The ionisation energy, minimum direct gap and electron affinity of films with (100) faces that contain oxygen from calculation

The table lists the ionisation energy, minimum direct gap and electron affinity of 10 films with (100) faces that contain oxygen. I calculated all values with HSE06@PBE in GPAW. For the structures, I used the result of a relaxation with PBEsol done before these runs.

```
crystal         crystal structure    film  ionisation energy (eV)  minimum direct gap (eV)  electron affinity (eV)
ZnO(100)                 P4_2/mnm   5.5 Å                   6.957                    3.230                   3.727
Li2CdSiO4(100)               C2/m  14.4 Å                   3.971                    3.415                   0.804
TaNO(100)                    C2/m   6.2 Å                   8.143                    3.859                   4.309
Ga2O3(100)                   C2/m  11.9 Å                   8.388                    3.969                   4.419
SnSiO4(100)                   I-4  10.5 Å                   9.347                    4.338                   5.013
Nb2O5(100)                   C2/m  12.9 Å                   7.005                    4.374                   3.626
SiGeO4(100)                  Cmmm   9.1 Å                   9.191                    4.524                   4.667
Ta2O5(100)                   Pmmn   5.8 Å                   7.302                    4.717                   3.066
CaLi2GeO4(100)              I-42m   5.1 Å                   8.266                    5.171                   3.095
ZrHfO4(100)                  Pmmn   7.2 Å                   7.062                    5.505                   1.614
```

In this set, SnSiO4(100) has the largest electron affinity and Li2CdSiO4(100) the smallest electron affinity, with values of 5.013 eV and 0.804 eV. The electron affinity and the ionisation energy tend to move together in this set: crystals with a larger electron affinity usually have a higher ionisation energy. ZnO(100) does not follow this: its electron affinity is larger than that of Ta2O5(100) (3.727 eV against 3.066 eV), yet its ionisation energy is lower (6.957 eV against 7.302 eV).